Crystals that contain germanium: calculated effective hole mass and minimum direct gap

The following table summarises effective hole mass and minimum direct gap for 12 crystals that contain germanium. The values were computed in SIESTA 5.4.2 at the RPBE level. Structures relaxed previously with PBEsol were used for these calculations. Mean atomic masses are given for reference and were obtained from the formulae, not from the calculations.

| crystal | structure | mean atomic mass (u) | hole mass (mₑ) | minimum direct gap (eV) |
|---|---|---|---|---|
| Hf3Si2GeN8 | Pm | 55.45 | 1.585 | 2.13 |
| Sc2ZnGeO6 | P-6m2 | 32.39 | 1.011 | 0.37 |
| Si2Ge3Sn | I-4m2 | 65.46 | 0.093 | 0.36 |
| MgZnGeSnO6 | R3 | 37.70 | 2.540 | 2.74 |
| Ge3CO8 | C2 | 29.82 | 3.073 | 3.55 |
| Si11Ge | Cm | 31.80 | 0.252 | 0.74 |
| Si9Ge5 | R3m | 43.99 | 0.183 | 0.98 |
| MgCdGeSnO6 | R3 | 42.40 | 2.043 | 1.73 |
| HfTiGe2O6 | I4mm | 46.76 | 0.648 | 2.64 |
| Si4GeSnO12 | C2 | 27.54 | 3.617 | 3.93 |
| Si3GeO8 | P3 | 23.74 | 1.886 | 5.02 |
| Si3GeO8 | C2 | 23.74 | 2.463 | 4.85 |

For Si3GeO8 (P3), a minimum direct gap of 5.02 eV is obtained, the largest in the table. The smallest, 0.36 eV, is obtained for Si2Ge3Sn. A general tendency is seen: as the minimum direct gap becomes larger, the effective hole mass mostly becomes larger too. The tendency does not hold for Si3GeO8 (P3) compared with MgZnGeSnO6. With minimum direct gap values of 5.02 eV and 2.74 eV, their effective hole masses are 1.886 mₑ and 2.540 mₑ, so the effective hole mass of Si3GeO8 (P3) is smaller. Another exception is given by Si9Ge5 and Sc2ZnGeO6. Although Si9Ge5 has a larger minimum direct gap than Sc2ZnGeO6, 0.98 eV versus 0.37 eV, an effective hole mass of 0.183 mₑ is computed for it, which is smaller than the 1.011 mₑ of Sc2ZnGeO6.